Below are gap between filled and empty levels and defect formation energy of 14 oxygen vacancies. All values were calculated with PBEsol in VASP.

| crystal | crystal structure | defect | gap between filled and empty levels (eV) | defect formation energy (eV) |
|---|---|---|---|---|
| BaO2 | Immm | O vacancy, −1.6% biaxial strain in the (100) plane, cell of 23 atoms | 2.20 | 0.79 |
| HfO2 | Pca2_1 | O vacancy (3-fold site), cell of 23 atoms | 1.18 | 1.15 |
| Ba2H3NO6 | P-62m | O vacancy (3-fold site), cell of 23 atoms | 2.64 | 1.54 |
| GaCuO2 | Pna2_1 | O vacancy (site 2 of 2), cell of 31 atoms | 0.42 | 2.77 |
| AlIn2Cu3O6 | C2/m | O vacancy (next to 1 Al and 1 Cu), cell of 35 atoms | 1.32 | 3.99 |
| Sc3Zn2InO8 | Cm | O vacancy (site 5 of 8), cell of 27 atoms | 1.48 | 4.25 |
| Mg3Zn2CdO6 | Cm | O vacancy (site 1 of 6), cell of 23 atoms | 1.01 | 4.93 |
| Zn4SiGeO8 | I-4 | O vacancy (next to 1 Si), cell of 27 atoms | 2.43 | 5.05 |
| MgSnO2 | P2_1/m | O vacancy (next to 3 Mg and 1 Sn), cell of 31 atoms | 0.49 | 5.27 |
| Sr2TaGaO6 | I4/m | O vacancy (6-fold site), cell of 29 atoms | 2.17 | 5.78 |
| SiO2 | C2 | O vacancy (site 4 of 5), cell of 35 atoms | 4.68 | 5.81 |
| ZrHfTi2O8 | Pm | O vacancy (site 3 of 8), cell of 23 atoms | 0.36 | 6.02 |
| NaLiTaNbO6 | R3 | O vacancy (3-fold site), cell of 39 atoms | 0.18 | 6.25 |
| Mg2SiO4 | spinel | O vacancy, cell of 27 atoms | 2.48 | 6.40 |

Here the defect formation energy says little about the gap between filled and empty levels. The O vacancy in Sr2TaGaO6 and the O vacancy in SiO2 match in defect formation energy (5.78 eV against 5.81 eV) but not in gap between filled and empty levels (2.17 eV against 4.68 eV). The 3 crystals that contain silicon have a mean defect formation energy of 5.75 eV, the others one of 3.89 eV. The highest defect formation energy belongs to the O vacancy in Mg2SiO4 (6.40 eV), the lowest to the O vacancy in BaO2 (0.79 eV). Energies are given for neutral defects, taking the pure elements as the source and sink of atoms.